**The surface energy and mean nearest-neighbour distance of films that contain antimony**

Calculations with UPET 0.3.1 at the PET-OMat-S+D3(BJ) level furnish the surface energy and mean nearest-neighbour distance of the 10 films that contain antimony collected in the following table.

```
crystal          crystal structure    film  surface energy (J/m²)  mean nearest-neighbour distance (Å)
BaSbBr(010)                   Fdd2   5.1 Å                  0.375                                 2.95
In2SbP(11-20)                 P3m1   8.9 Å                  0.490                                 2.62
ZnSnSb2(110)                 I-42d   4.5 Å                  0.563                                 2.69
GaSb(110)              zinc blende  17.6 Å                  0.664                                 2.65
Ga3Sb2As(100)                I-4m2   8.4 Å                  0.681                                 2.56
Al2InSb2As(010)                 Cm   6.6 Å                  0.709                                 2.56
Al3SbAs2(11-20)               P3m1   4.1 Å                  0.709                                 2.45
Al2In3SbP4(010)                 Cm   8.2 Å                  0.776                                 2.46
Al3InSb2P2(010)                 Cm   8.4 Å                  0.788                                 2.45
Al6SbAs3P2(010)                 Cm  12.1 Å                  0.895                                 2.40
```

No crystal in the table exceeds Al6SbAs3P2(010) in surface energy (0.895 J/m²), and none falls below BaSbBr(010) (0.375 J/m²). Taken as a whole, the table shows the surface energy decreasing as the mean nearest-neighbour distance increases, albeit not in every case. Compare Al2In3SbP4(010) with Al3SbAs2(11-20): the mean nearest-neighbour distance is larger for Al2In3SbP4(010) (2.46 Å, against 2.45 Å), whereas the surface energy is higher (0.776 J/m², against 0.709 J/m²). A mean surface energy of 0.775 J/m² is found for the 5 crystals that contain aluminium, and one of 0.555 J/m² for the remaining crystals.